Below are 6 single layers. The work function and mean nearest-neighbour distance in the table come from LDA calculations run in GPAW.

| crystal | work function (eV) | mean nearest-neighbour distance (Å) |
|---|---|---|
| NbVO4 | 7.6 | 1.93 |
| NbVS4 | 6.2 | 2.35 |
| NbWS4 | 6.1 | 2.39 |
| NbVSe4 | 5.7 | 2.48 |
| I | 5.5 | 3.16 |
| NbVTe4 | 5.2 | 2.68 |

- NbVTe4 sits at the low end with a work function of 5.2 eV, and NbVO4 at the high end with 7.6 eV.
- There is a tendency for the work function to be smaller where the mean nearest-neighbour distance is larger.
- I has a larger mean nearest-neighbour distance than NbVTe4 (3.16 Å vs. 2.68 Å), yet the work function of I is larger: 5.5 eV vs. 5.2 eV.